Computed distance to the site's neighbours, gap between filled and empty levels and change in volume per atom for antimony-doped crystals that contain phosphorus

Calculated with PBEsol in the unnamed code, the distance to the site's neighbours, gap between filled and empty levels and change in volume per atom of 12 antimony-doped crystals that contain phosphorus are collected in the table below.

```
crystal     crystal structure                      defect  mean distance to neighbours (Å)  gap between filled and empty levels (eV)  change in volume (%)
Sr2ZnBiP               P2_1/m  Sb-doped, cell of 30 atoms                             2.64                                      0.25                -0.525
In6As5P                  P3m1  Sb-doped, cell of 48 atoms                             2.76                                      0.00                 0.913
Na2Ge3P3                 C2/m  Sb-doped, cell of 48 atoms                             2.65                                      1.01                 1.149
In2AsP                 Pmn2_1  Sb-doped, cell of 32 atoms                             2.77                                      0.02                 1.598
ZnSiP2                  I-42d  Sb-doped, cell of 40 atoms                             2.67                                      0.00                 1.958
ZnCdSi2P4                 I-4  Sb-doped, cell of 40 atoms                             2.67                                      0.00                 1.963
Mg2Si2AsP3                 C2  Sb-doped, cell of 32 atoms                             2.64                                      1.00                 2.146
Zn3P2                P4_2/nmc  Sb-doped, cell of 40 atoms                             2.66                                      0.00                 2.218
Al5In3P8                   Cm  Sb-doped, cell of 32 atoms                             2.61                                      1.16                 2.284
Mg2PN3                 Cmc2_1  Sb-doped, cell of 48 atoms                             2.41                                      0.35                 2.625
In3AsP2                  P3m1  Sb-doped, cell of 24 atoms                             2.75                                      0.00                 2.773
FePI                   Pmn2_1  Sb-doped, cell of 24 atoms                             2.48                                      0.25                 3.390
```

The distance to the site's neighbours and the gap between filled and empty levels tend to move in opposite directions: crystals with a larger distance to the site's neighbours mostly show a smaller gap between filled and empty levels. The tendency does not hold for Sb-doped Na2Ge3P3 and Sb-doped FePI. Of the two, Sb-doped Na2Ge3P3 has the larger distance to the site's neighbours (2.65 Å against 2.48 Å), while its gap between filled and empty levels is larger: 1.01 eV against 0.25 eV. A further case runs counter to this pattern. Of the two, Sb-doped In2AsP has the larger distance to the site's neighbours (2.77 Å, against 2.67 Å for Sb-doped ZnSiP2), and still its gap between filled and empty levels is larger, with 0.02 eV compared with 0.00 eV. Consider Sb-doped Na2Ge3P3 and Sb-doped Zn3P2: the distances to the site's neighbours are nearly equal, 2.65 Å and 2.66 Å, but the gaps between filled and empty levels are 1.01 eV and 0.00 eV. Among these crystals, Sb-doped In2AsP has the largest distance to the site's neighbours, at 2.77 Å, while Sb-doped Mg2PN3 has the smallest, at 2.41 Å. On average, the distance to the site's neighbours is 2.73 Å for the 4 crystals that contain arsenic and 2.60 Å for the rest.